Screening crystals of space group R-3 that contain germanium by mean nearest-neighbour distance and band gap

The table below lists the mean nearest-neighbour distance and band gap of 7 crystals of space group R-3 that contain germanium, calculated with PBE in GPAW.

| crystal | mean nearest-neighbour distance (Å) | band gap (eV) |
|---|---|---|
| Ge | 2.5131 | 0.0 |
| Si3Ge | 2.3714 | 0.0 |
| ZnIn2GeO6 | 1.9911 | 1.2 |
| MgGeO3 | 1.9253 | 3.6 |
| TiGeO3 | 1.9234 | 1.4 |
| GePbB2O6 | 1.5605 | 3.5 |
| MoGeH2O6 | 1.5491 | 1.5 |

There is a general trend for the band gap to fall as the mean nearest-neighbour distance rises, although it does not hold for every crystal. Compare MgGeO3 and MoGeH2O6. The mean nearest-neighbour distance of MgGeO3 (1.9253 Å) is larger than that of MoGeH2O6 (1.5491 Å), but the band gap of MgGeO3 (3.6 eV) is larger than that of MoGeH2O6 (1.5 eV).

With almost equal mean nearest-neighbour distance, 1.9253 Å for MgGeO3 and 1.9234 Å for TiGeO3, the two crystals still differ clearly in band gap: 3.6 eV and 1.4 eV. The mean nearest-neighbour distance ranges from 1.5491 Å for MoGeH2O6 to 2.5131 Å for Ge.